Using the unnamed code with PBEsol, we obtained the maximum zone-centre phonon frequency without LO shift, minimum direct gap and minimum optical phonon frequency of 18 crystals that contain sulfur, listed below.

```
crystal,"max. phonon at Γ, no LO shift (cm⁻¹)",minimum direct gap (eV),min. optical phonon at Γ (cm⁻¹)
Ga2TeS2 (I4_1md),376.5,2.107,47
HfTiSi2S8 (I-4m2),597.8,1.134,-56
Zn2TeS (R3m),297.9,0.281,51
Pb3TeSeS (P3m1),189.1,0.355,43
MgCd5S6 (Cm),335.1,1.340,43
TiZnCu2Se2S2 (Fmm2),401.2,0.606,56
MgCd5S6 (P3m1),362.3,1.286,26
MgAg2SnS4 (I-42m),335.4,0.421,44
Ta3VS10 (Pm),606.4,0.811,-30
MgH2SO5 (C2/c),3075.7,5.654,74
ZnBeS2 (R3m),574.4,3.200,110
Pb3SeS2 (Immm),203.2,0.164,31
Pb3SeS2 (I4/mmm),185.4,0.152,29
In2S3 (C2/m),347.1,0.449,-71
Cd2SeS (R3m),285.8,0.634,28
CsAgMoS4 (F-43m),507.9,1.810,-77
LiTaCu2S4 (P-42m),430.8,2.276,89
TaAgS3 (R3c),451.5,0.875,52
```

Among these crystals, MgH2SO5 has the largest minimum direct gap (5.654 eV) and Pb3SeS2 (I4/mmm) the smallest (0.152 eV). As a general tendency, the minimum direct gap is larger in crystals whose maximum zone-centre phonon frequency without LO shift is higher. For Ta3VS10 and Ga2TeS2 the pattern is reversed: Ta3VS10 leads in maximum zone-centre phonon frequency without LO shift (606.4 cm⁻¹ against 376.5 cm⁻¹), yet its minimum direct gap is smaller (0.811 eV against 2.107 eV). TiZnCu2Se2S2 and MgCd5S6 (Cm) do not follow the tendency either, since TiZnCu2Se2S2 has the higher maximum zone-centre phonon frequency without LO shift (401.2 cm⁻¹ vs. 335.1 cm⁻¹) while its minimum direct gap is smaller than that of MgCd5S6 (Cm) (0.606 eV vs. 1.340 eV). The mean minimum direct gap comes to 0.224 eV across the 3 crystals that contain lead, and to 1.526 eV across the others.

The phonon frequencies are listed below, with imaginary frequencies given as negative values. Any such value shows that the structure is not stable in this form.